## Longitudinal speed of sound and shear modulus in a set of crystals that contain tellurium

The table covers 10 crystals that contain tellurium. Its columns give the longitudinal speed of sound and shear modulus, computed with PET-OMat-S in UPET. Unlike the other values, the mean atomic mass is simply worked out from the formula.

```
crystal              longitudinal speed of sound (km/s)  shear modulus (GPa)  mean atomic mass (u)
CrCdTeSe (R3m)                                     3.18                    9                 92.74
AlGa2In5Te8 (C2)                                   2.48                   12                110.08
MnHgTe2 (R3m)                                      2.88                   12                127.68
Hg5TeSe3S (Imm2)                                   2.81                   14                139.95
Cd5Te2S3 (R3m)                                     3.53                   15                 91.34
NaInTe2 (R-3m)                                     3.04                   15                 98.25
ZnGaInTe4 (I-4)                                    3.00                   16                108.62
HgPb2Te2Se (I4/mmm)                                2.62                   17                158.19
ZnBeCd3Te4Se (C222)                                3.51                   19                100.10
CdSn3Te4 (Pm-3m)                                   3.25                   21                122.37
```

On the whole, a crystal with a higher mean atomic mass has a lower longitudinal speed of sound. This is a tendency, not a law. MnHgTe2 and AlGa2In5Te8 break the pattern. With 127.68 u against 110.08 u, MnHgTe2 has the higher mean atomic mass. Its longitudinal speed of sound of 2.88 km/s is higher than the 2.48 km/s of AlGa2In5Te8.